Crystals that contain vanadium: computed maximum atomic spin moment and volume per atom

The following maximum atomic spin moment and volume per atom of 8 crystals that contain vanadium were calculated with VASP at the PBE+U level. The mean atomic mass is not a calculated result but follows from the formula.

\begin{tabular}{lrrr}
\hline
crystal & max. spin moment of an atom (μB) & volume per atom (Å³) & mean atomic mass (u) \\
\hline
V2MnBe2O6 (Pnnm) & 4.59 & 10.0 & 24.6 \\
LuVMn6O12 (C2/m) & 3.99 & 10.7 & 37.4 \\
V2Cr2O7 (Ima2) & 3.71 & 11.1 & 28.9 \\
VCoO2F2 (Ama2) & 2.74 & 11.4 & 30.0 \\
Sr5V5O14 (P-3m1) & 2.37 & 14.0 & 38.2 \\
VTl3F6 (R-3m) & 1.89 & 20.7 & 77.8 \\
LiLa4VO8 (Cmmm) & 1.79 & 13.6 & 53.0 \\
K6TiVO7 (Pc) & 0.94 & 19.7 & 29.7 \\
\hline
\end{tabular}

The volume per atom of VTl3F6, 20.7 Å³, is the largest volume per atom listed, while that of V2MnBe2O6, 10.0 Å³, is the smallest volume per atom. As a rule, though not strictly, the volume per atom falls as the maximum atomic spin moment rises in this table. The tendency does not hold for Sr5V5O14 and LiLa4VO8. With a larger maximum atomic spin moment (2.37 μB against 1.79 μB), Sr5V5O14 still has a larger volume per atom (14.0 Å³ against 13.6 Å³).